# Outward shift of the neighbours and maximum shift of a host atom of point defects in crystals that contain silver

The table below lists the outward shift of the neighbours and maximum shift of a host atom of 9 point defects in crystals that contain silver, all calculated with r2SCAN in VASP 6.6.1.

| crystal | crystal structure | defect | mean outward shift of neighbours (Å) | max. shift of a host atom (Å) |
|---|---|---|---|---|
| VTlAgF6 | F-43m | V vacancy, cell of 35 atoms | 0.3 | 0.783 |
| Ag5Pb2O6 | P-31m | O vacancy, cell of 25 atoms | -0.2 | 0.519 |
| Na3In2Ag | Fd-3m | Na vacancy, cell of 23 atoms | 0.0 | 0.133 |
| SrAg2 | Imma | Sr vacancy, cell of 23 atoms | 0.0 | 0.130 |
| Mg14AgSb | P-6m2 | Sb-on-Mg antisite (next to 2 Ag and 10 Mg), cell of 32 atoms | 0.0 | 0.125 |
| AlAg | P4/mmm | Al vacancy (next to 4 Ag and 8 Al), cell of 23 atoms | 0.0 | 0.053 |
| SrAg2Si2 | I4/mmm | Sr vacancy, cell of 24 atoms | 0.0 | 0.045 |
| Mg2Cd3Ag3 | P-6m2 | Ag-on-Mg antisite (site 2 of 2), cell of 24 atoms | 0.0 | 0.040 |
| NaAg2 | cubic Laves | Ag vacancy, cell of 23 atoms | 0.0 | 0.022 |

The maximum shift of a host atom ranges from 0.022 Å for the Ag vacancy in NaAg2 up to 0.783 Å for the V vacancy in VTlAgF6. The maximum shift of a host atom and the outward shift of the neighbours do not appear to be related in any clear way for these crystals.